**Crystals of space group Cm that contain sulfur and their Debye temperature and minimum optical phonon frequency**

The table below lists the Debye temperature and minimum optical phonon frequency of 13 crystals of space group Cm that contain sulfur, calculated with MACE-MPA-0 in MACE 0.3.16.

| crystal | elastic Debye temperature (K) | min. optical phonon at Γ (cm⁻¹) |
|---|---|---|
| Mg5SeS4 | 331.35 | 70.6 |
| Zr2V2SeS7 | 275.45 | 23.8 |
| MgHgS2 | 216.08 | 27.7 |
| Sn4Pb2Se5S | 189.72 | 20.5 |
| GeSnS2 | 206.61 | 73.3 |
| MgCu2SiSe3S | 269.64 | 65.9 |
| Zn5SeS4 | 322.49 | 68.1 |
| MgZrS3 | 294.28 | 51.0 |
| MnZnCd2S4 | 241.86 | 48.7 |
| Zn4Hg4Se3S5 | 203.75 | 23.4 |
| ZnPb3Se2S2 | 98.10 | 21.0 |
| Ge4SN4O | 430.24 | 89.8 |
| Hf2Si2SO7 | 441.55 | 61.2 |

Among these crystals, the highest Debye temperature belongs to Hf2Si2SO7, at 441.55 K, and the lowest to ZnPb3Se2S2, at 98.10 K. In general, a higher minimum optical phonon frequency goes with a higher Debye temperature in this table, though not in every case. This does not hold for GeSnS2 and MgZrS3. The minimum optical phonon frequency of GeSnS2 is higher (73.3 cm⁻¹ against 51.0 cm⁻¹), while its Debye temperature is lower (206.61 K against 294.28 K).

Not all of these crystals need to be makeable, and calculations of this kind do not settle the question. Some exist only on paper.